This table gives the density of states near the Fermi level, distance to the site's neighbours and change in volume per atom of 18 point defects in crystals that contain silicon. The figures were calculated, using PBE within the unnamed code.

| crystal | crystal structure | defect | DOS within 0.4 eV of the Fermi level (states/eV per atom) | mean distance to neighbours (Å) | change in volume (%) |
|---|---|---|---|---|---|
| LaRu3Si2 | P6/mmm | 16.7% Ga | 0.84 | 2.5979 | 0.91 |
| TiMoSi | Ima2 | 25% Ta | 0.74 | 2.9706 | 1.47 |
| TiCoNiSi6 | P3m1 | 16.7% Ga | 0.37 | 2.6113 | 2.79 |
| Ni6Pt2Si7Ge | Pm | 8.33% Al | 0.37 | 2.6184 | 2.33 |
| HfTiSi2Ge2 | F222 | 12.5% Sn | 0.37 | 2.9074 | 2.80 |
| CuPdSi2Ge2 | R3m | Ga-doped, cell of 24 atoms | 0.34 | 2.7850 | 0.42 |
| CoNiPt2Si4 | Pm | Al-doped, cell of 32 atoms | 0.32 | 2.6167 | 1.62 |
| HfTiSi4 | C2/m | Nb-doped, cell of 36 atoms | 0.31 | 2.7287 | -0.86 |
| TaSi2 | Fddd | 12.5% Zr | 0.31 | 2.9067 | 1.16 |
| Ni5Pt3Si8 | Pm | Fe-doped, cell of 32 atoms | 0.29 | 2.5359 | -0.38 |
| ZnAg6Si | Pmm2 | In-doped, cell of 32 atoms | 0.29 | 2.9665 | 2.00 |
| CoNi3Si8 | Cmmm | Ag-doped, cell of 24 atoms | 0.28 | 2.5215 | 4.68 |
| CaSi2 | R-3m | La-doped, cell of 24 atoms | 0.24 | 3.1107 | 0.43 |
| SiGe5Sn2 | R3m | 25% Bi | 0.23 | 2.8295 | 2.87 |
| WSiGe | Cm | 6.67% Sb | 0.22 | 2.7576 | 1.25 |
| Si4Ge4PbC | Imm2 | 5% Sb | 0.20 | 2.5857 | 1.92 |
| W3MoSi8 | Cmmm | As-doped, cell of 36 atoms | 0.16 | 2.6645 | 0.69 |
| Si5Ge2SnC4 | P3m1 | 5% Ga | 0.12 | 2.1404 | 0.55 |

The highest density of states near the Fermi level in the table belongs to LaRu3Si2 with 16.7% Ga, at 0.84 states/eV per atom, and the lowest to Si5Ge2SnC4 with 5% Ga, at 0.12 states/eV per atom. Across the table, the distance to the site's neighbours does not follow the density of states near the Fermi level in any clear way.